For 14 crystals of four elements, I computed the effective hole mass and formation energy with GPAW at the LDA level, and the results are collected in the following table.

```
crystal     structure  hole mass (mₑ)  formation energy (eV/atom)
Ba2ZrTiO6       Fm-3m            1.14                       −3.59
Sr3Ti2PbO9      P-3m1            1.11                       −2.99
AlGaIn2O6       P-6m2            1.81                       −2.32
Zn2SiSnO6          R3            2.24                       −2.14
GaBiSO6          P312            0.61                       −1.57
Mg2HgSeS2        P3m1            0.25                       −1.04
CsNaMgSe2       P-4m2            1.15                       −0.83
InCdS2Cl         P2/m            0.87                       −0.66
Al4TeSe2S        P3m1            0.30                       −0.62
MgCd2Te2S       I-4m2            0.26                       −0.60
Ga4As2BrCl         Pm            0.88                       −0.32
Mg2SiSnAs4        I-4            0.25                       −0.29
Cs2Zn3SeN2     P6/mmm            0.76                       −0.27
ZnCdSi2As4        I-4            0.16                       −0.13
```

The effective hole mass is largest for Zn2SiSnO6 and smallest for ZnCdSi2As4, with values of 2.24 mₑ and 0.16 mₑ. A higher formation energy usually goes with a smaller effective hole mass in this table. The tendency does not hold for Ga4As2BrCl and Mg2HgSeS2. The formation energy is −0.32 eV/atom for Ga4As2BrCl and −1.04 eV/atom for Mg2HgSeS2, so it is higher for Ga4As2BrCl, whereas the effective hole mass of Ga4As2BrCl (0.88 mₑ) is larger than that of Mg2HgSeS2 (0.25 mₑ). Another case I found runs against the trend as well. For Zn2SiSnO6 the formation energy is −2.14 eV/atom and for Ba2ZrTiO6 it is −3.59 eV/atom, so Zn2SiSnO6 has the higher formation energy. Even so, the effective hole mass of Zn2SiSnO6, 2.24 mₑ, is larger than that of Ba2ZrTiO6, 1.14 mₑ. Of the crystals in the table, 5 contain oxygen. Their mean effective hole mass is 1.38 mₑ, compared with 0.54 mₑ for the remaining ones.